### Data brief: band gap, Young's modulus and volume per atom of crystals that contain oxygen

Below are band gap, Young's modulus and volume per atom of 6 crystals that contain oxygen. None of the values is measured. They were computed in SIESTA 5.4.2 with optB88-vdW.

```
crystal            band gap (eV)  Young's modulus (GPa)  volume per atom (Å³)
GeO2 (P4_2/mnm)              0.6                 264.62                   9.9
Sc2AsPO8 (I-4m2)             3.7                 188.57                  11.3
SnO2 (Pbcn)                  0.5                 175.72                  12.6
Ba2ZrPbO6 (Fm-3m)            1.7                 198.56                  15.7
SrO (P6_3/mmc)               2.6                  64.44                  20.5
PbO (P4/nmm)                 1.4                  28.01                  21.5
```

Sorting by volume per atom roughly reverses the order by Young's modulus. The crystals with a larger volume per atom mostly show a lower Young's modulus. Ba2ZrPbO6 goes against this trend. Its volume per atom is larger than that of Sc2AsPO8, 15.7 Å³ against 11.3 Å³. Yet its Young's modulus is higher, 198.56 GPa against 188.57 GPa. No crystal here exceeds PbO in volume per atom, at 21.5 Å³. None falls below GeO2, at 9.9 Å³.